# Computed Debye temperature, density of states near the Fermi level, longitudinal speed of sound and shear modulus for a set of elemental crystals

This entry collects the Debye temperature, density of states near the Fermi level, longitudinal speed of sound and shear modulus of 8 elemental crystals. The values are results of PBEsol calculations performed with Quantum ESPRESSO.

| crystal | structure | elastic Debye temperature (K) | DOS within 0.2 eV of the Fermi level (states/eV per atom) | longitudinal speed of sound (km/s) | shear modulus (GPa) |
|---|---|---|---|---|---|
| Sn | P6_3/mmc | 203.7 | 0.051 | 3.6 | 22.79 |
| Ge | P6_3/mmc | 342.8 | 0.454 | 4.9 | 46.11 |
| Ge | diamond | 349.7 | 0.019 | 5.0 | 47.99 |
| Nb | Fd-3m | 307.5 | 0.990 | 5.4 | 49.11 |
| Cu | P6_3/mmc | 378.9 | 0.311 | 5.2 | 60.40 |
| Be | fcc | 1271.1 | 0.089 | 12.0 | 114.21 |
| Mn | fcc | 613.9 | 1.426 | 7.5 | 140.94 |
| Be | hcp | 1492.6 | 0.058 | 13.3 | 159.79 |

At the upper end of the range in shear modulus stands Be (hcp), with 159.79 GPa. At the lower end stands Sn, with 22.79 GPa. The longitudinal speed of sound generally increases with the shear modulus. Where the shear modulus is higher, the longitudinal speed of sound is for the most part higher too. The tendency does not hold for Cu and Nb. With a shear modulus of 60.40 GPa, Cu lies above Nb at 49.11 GPa, yet the longitudinal speed of sound of Cu is lower, with 5.2 km/s against 5.4 km/s.